Using LDA in CP2K 2026.2, I worked out the minimum direct gap and effective hole mass for 9 crystals that contain cadmium, and these calculated values make up the table below. The geometries come from an earlier relaxation with PBEsol. Unlike the other columns, the mean atomic mass comes straight from the formula rather than from the calculations. Whether each of these crystals can be made is not something this type of calculation can show, and some of them exist only on paper.

```
crystal	structure	minimum direct gap (eV)	mean atomic mass (u)	hole mass (mₑ)
Zn3CdHgSe5	Imm2	0.3	90.4	0.1
ZnCd3Te4	P3m1	0.7	114.1	0.2
NaLaCd4P4	P2/m	0.7	73.5	0.2
Zn3Cd2Te4Se	R3m	0.5	101.0	0.2
Cd3SeS2	P31m	0.7	80.1	0.2
Ga4CdSnO8	F-43m	1.4	45.6	1.0
Mg3CdO4	Pm	1.6	31.2	1.1
Mg4ZnCdO6	P-3m1	2.0	30.9	1.3
Ti2CdSnO6	R3	1.9	42.3	2.7
```

In most cases a larger effective hole mass goes with a larger minimum direct gap. Ti2CdSnO6 and Mg4ZnCdO6 are a case where the tendency fails, since Ti2CdSnO6 has the larger effective hole mass (2.7 mₑ compared with 1.3 mₑ) but a minimum direct gap that is smaller (1.9 eV compared with 2.0 eV).